Worked example with crystals that contain tellurium: band gap and effective electron mass

Below you will find 16 crystals that contain tellurium. Their band gap and effective electron mass were calculated with LDA, and SIESTA was the program used. One detail to keep in mind is that the crystal structures were relaxed with PBEsol before these calculations were made. The mean atomic mass in the table is not a calculated result. It follows directly from the chemical formula.

<table>
<tr><th>crystal</th><th>structure</th><th>band gap (eV)</th><th>mean atomic mass (u)</th><th>electron mass (mₑ)</th></tr>
<tr><td>Li8TeS3</td><td>Pm-3m</td><td>2.3</td><td>23.3</td><td>0.357</td></tr>
<tr><td>Li8Te3S</td><td>Pm-3m</td><td>2.4</td><td>39.2</td><td>0.345</td></tr>
<tr><td>Ga2TeS2</td><td>I4_1md</td><td>1.9</td><td>66.2</td><td>0.371</td></tr>
<tr><td>K5AgTe3</td><td>P-62m</td><td>1.1</td><td>76.2</td><td>0.217</td></tr>
<tr><td>LiAgTe</td><td>Pnma</td><td>0.4</td><td>80.8</td><td>0.304</td></tr>
<tr><td>Mg2Cd4Te3S3</td><td>P3m1</td><td>0.3</td><td>81.4</td><td>0.106</td></tr>
<tr><td>Rb2TeI3Cl3</td><td>R3m</td><td>1.7</td><td>87.3</td><td>0.450</td></tr>
<tr><td>ZnAl2Te4</td><td>I-4</td><td>1.6</td><td>90.0</td><td>0.309</td></tr>
<tr><td>MnCdTeSe</td><td>Cm</td><td>0.4</td><td>93.5</td><td>0.137</td></tr>
<tr><td>Al2CdTe4</td><td>I-4</td><td>1.7</td><td>96.7</td><td>0.176</td></tr>
<tr><td>Cs2TeI3Cl3</td><td>R3m</td><td>1.8</td><td>97.8</td><td>0.482</td></tr>
<tr><td>Zn4CdTe5</td><td>R3m</td><td>0.9</td><td>101.2</td><td>0.072</td></tr>
<tr><td>Ga2CdTe4</td><td>I-4</td><td>1.1</td><td>108.9</td><td>0.102</td></tr>
<tr><td>Al2HgTe4</td><td>I-4</td><td>1.3</td><td>109.3</td><td>0.144</td></tr>
<tr><td>RbGa4Tl3Te4Se4</td><td>C222</td><td>0.7</td><td>112.7</td><td>0.161</td></tr>
<tr><td>Zn2CdHgTe4</td><td>P3m1</td><td>0.3</td><td>119.3</td><td>0.037</td></tr>
</table>

Next, compare band gap and effective electron mass. In this table, a larger band gap usually goes along with a larger effective electron mass. Exceptions do occur, such as Ga2CdTe4 compared with LiAgTe. With 1.1 eV against 0.4 eV, Ga2CdTe4 has the larger band gap, but its effective electron mass (0.102 mₑ) is smaller than that of LiAgTe (0.304 mₑ). A quick scan shows that the effective electron mass ranges from 0.037 mₑ for Zn2CdHgTe4 up to 0.482 mₑ for Cs2TeI3Cl3. Of the crystals listed, 6 contain cadmium. Their mean effective electron mass is 0.105 mₑ, while the others have a mean of 0.314 mₑ.